Calculated values of density of states near the Fermi level and Fermi velocity across crystals of two elements

Using revPBE as implemented in SIESTA 5.4.2, we computed the density of states near the Fermi level and Fermi velocity of 6 crystals of two elements. The table below summarizes these values. The crystal structures used here had been relaxed beforehand with a different method, r2SCAN. No calculation is needed for the mean atomic mass, which follows from the formula of each crystal.

```json
[
  {"crystal": "TaC2", "structure": "P6/mmm", "DOS within 0.2 eV of the Fermi level (states/eV per atom)": 0.45, "mean Fermi velocity (×10⁵ m/s)": 7.6, "mean atomic mass (u)": 68.3},
  {"crystal": "TaP2", "structure": "P6/mmm", "DOS within 0.2 eV of the Fermi level (states/eV per atom)": 0.62, "mean Fermi velocity (×10⁵ m/s)": 7.2, "mean atomic mass (u)": 81.0},
  {"crystal": "ZrSi", "structure": "Cmcm", "DOS within 0.2 eV of the Fermi level (states/eV per atom)": 0.28, "mean Fermi velocity (×10⁵ m/s)": 4.8, "mean atomic mass (u)": 59.7},
  {"crystal": "TaB2", "structure": "P6/mmm", "DOS within 0.2 eV of the Fermi level (states/eV per atom)": 0.35, "mean Fermi velocity (×10⁵ m/s)": 8.6, "mean atomic mass (u)": 67.5},
  {"crystal": "ZrPt", "structure": "Cmcm", "DOS within 0.2 eV of the Fermi level (states/eV per atom)": 0.45, "mean Fermi velocity (×10⁵ m/s)": 4.3, "mean atomic mass (u)": 143.2},
  {"crystal": "ZrNi", "structure": "Cmcm", "DOS within 0.2 eV of the Fermi level (states/eV per atom)": 0.67, "mean Fermi velocity (×10⁵ m/s)": 3.1, "mean atomic mass (u)": 75.0}
]
```

Among these crystals, ZrNi has the highest density of states near the Fermi level at 0.67 states/eV per atom, while ZrSi has the lowest at 0.28 states/eV per atom. Crystals with a higher density of states near the Fermi level tend to have a higher mean atomic mass as well. The trend does not hold for ZrNi and ZrPt. Although the density of states near the Fermi level of ZrNi, 0.67 states/eV per atom, is higher than that of ZrPt, 0.45 states/eV per atom, its mean atomic mass is lower, at 75.0 u against 143.2 u.